The table lists the shear modulus and minimum optical phonon frequency of 13 crystals that contain platinum. All values were calculated with PET-OMat-S in UPET.

```
crystal,structure,shear modulus (GPa),min. optical phonon at Γ (cm⁻¹)
YPtSn,half-Heusler,15,87
Al6Ni2PtRh3,P4mm,70,53
AlPtIr,P3m1,93,65
Al2GaPt2,P3m1,63,95
PdPt2Te3,Cmc2_1,13,26
Al2CoPt,Pmc2_1,52,71
CoPtRu2Si8,P2/m,38,49
Ba2Pd5Pt5,Cmmm,53,59
YCdPt,I4mm,30,81
AlPtPb,Imma,20,-48
Ta2PtW,P4/mmm,78,69
Li3Fe3PtO8,R-3m,47,99
Pd4Pt2Si3,Amm2,51,48
```

At the top of the range in minimum optical phonon frequency stands Li3Fe3PtO8, with 99 cm⁻¹. At the bottom stands AlPtPb, with -48 cm⁻¹. For these crystals, the shear modulus cannot be told from the minimum optical phonon frequency. No clear relation is found. Some phonon frequencies in the table are listed as negative. These are imaginary frequencies, and they show that the structure is unstable in this form.